Calculated band gaps for a set of crystals of space group R3 that contain germanium

The band gaps of 10 crystals of space group R3 that contain germanium were determined by vdW-DF-cx calculations in SIESTA 5.4.2 and are presented below. Prior to these calculations, all structures had been relaxed using PBEsol. The mean atomic mass requires no calculation and is obtained from the chemical formula.

\begin{tabular}{lrr}
\hline
crystal & band gap (eV) & mean atomic mass (u) \\
\hline
Si3Ge3N8 & 3.059 & 30 \\
Al2GeSnO6 & 1.412 & 34 \\
Zn2GeSnO6 & 1.422 & 42 \\
Ni8Si7Ge & 0.000 & 46 \\
Co8Si7Ge & 0.000 & 46 \\
Ge3Sn3N8 & 0.744 & 49 \\
Co4SiGe3 & 0.000 & 60 \\
Ru8Si7Ge & 0.212 & 67 \\
Ir8Si7Ge & 0.000 & 113 \\
Ir4SiGe3 & 0.000 & 127 \\
\hline
\end{tabular}

With some exceptions, the crystals with a higher mean atomic mass show a smaller band gap. A counterexample is given by Ru8Si7Ge and Ni8Si7Ge. With a mean atomic mass of 67 u, Ru8Si7Ge exceeds Ni8Si7Ge (46 u) in this respect, but its band gap, 0.212 eV, is larger than the 0.000 eV found for Ni8Si7Ge.